## Crystals of space group R-3m: minimum direct gap and mean nearest-neighbour distance

The table lists minimum direct gap and mean nearest-neighbour distance for 12 crystals of space group R-3m, calculated with rSCAN in GPAW. The mean atomic mass column comes from the formula alone.

```
crystal  minimum direct gap (eV)  mean nearest-neighbour distance (Å)  mean atomic mass (u)
LiScF4                       6.6                                2.097                    21
LaAlH6                       3.5                                1.807                    21
NaScF4                       6.9                                2.119                    24
ScAgF4                       3.0                                2.144                    38
KYS2                         3.4                                2.865                    48
GaP                          1.6                                2.297                    50
KInS2                        2.7                                2.784                    55
CsLaCl4                      4.6                                2.952                    69
KLuS2                        3.6                                2.817                    70
GaAs                         0.8                                2.456                    72
NaInSe2                      1.7                                2.833                    74
NaSbSe2                      1.2                                2.925                    76
```

In most cases a crystal with a higher mean atomic mass also has a larger mean nearest-neighbour distance. Compared with KYS2, GaAs has the higher mean atomic mass (72 u against 48 u), yet its mean nearest-neighbour distance of 2.456 Å is smaller than the 2.865 Å of KYS2. CsLaCl4 has the largest mean nearest-neighbour distance (2.952 Å), LaAlH6 the smallest mean nearest-neighbour distance (1.807 Å).